I calculated the net spin moment per atom and density of states near the Fermi level of 20 crystals that contain iron with PBEsol+SOC. The program used was VASP. The results are collected in the table. Before these calculations, all structures were relaxed with r2SCAN. The mean atomic mass column was not calculated. It comes from the formula of each crystal.

```
crystal       structure  net moment per atom (μB)  DOS within 0.2 eV of the Fermi level (states/eV per atom)  mean atomic mass (u)
Fe2NiPt5         I4/mmm                       1.1                                                      1.056                   143
Fe2PtSn           F-43m                       1.4                                                      0.608                   106
Fe2IrSn           F-43m                       1.3                                                      0.638                   106
FeSn             P6/mmm                       1.0                                                      0.836                    87
Fe2RuSn           F-43m                       1.3                                                      0.674                    83
Fe2CoSn           F-43m                       1.4                                                      0.719                    72
Fe2NiSn           F-43m                       1.3                                                      0.774                    72
AlFeAu2O4          R-3m                       0.4                                                      0.621                    68
Ba2Fe2Se2OF2     I4/mmm                       0.9                                                      0.353                    66
Sc2Zn4FeGe2      I4/mmm                       0.2                                                      0.454                    61
Fe3Ge          P6_3/mmc                       1.6                                                      0.655                    60
CaFeSbF          P4/nmm                       0.6                                                      0.291                    59
FeCo4Ni4         I4/mmm                       1.3                                                      1.043                    58
Fe7Ni2            P-31m                       2.2                                                      0.941                    56
Fe7Co             Fm-3m                       2.5                                                      1.234                    56
MnFe7             Fm-3m                       2.7                                                      1.260                    56
AlFeCo2         Heusler                       1.2                                                      0.305                    50
SrLaFe2O5        P4/mmm                       0.8                                                      0.453                    46
SrYFe2O5         P4/mmm                       0.8                                                      0.431                    41
Fe2O3              R-3c                       1.4                                                      1.267                    32
```

Among these crystals, the net spin moment per atom is largest for MnFe7, with 2.7 μB. It is smallest for Sc2Zn4FeGe2, with 0.2 μB. When the net spin moment per atom is larger, the density of states near the Fermi level is usually higher too. One exception can be seen when Fe2PtSn is compared with Fe2NiPt5. Fe2PtSn has the larger net spin moment per atom, 1.4 μB against 1.1 μB. But its density of states near the Fermi level is lower, 0.608 states/eV per atom against 1.056 states/eV per atom.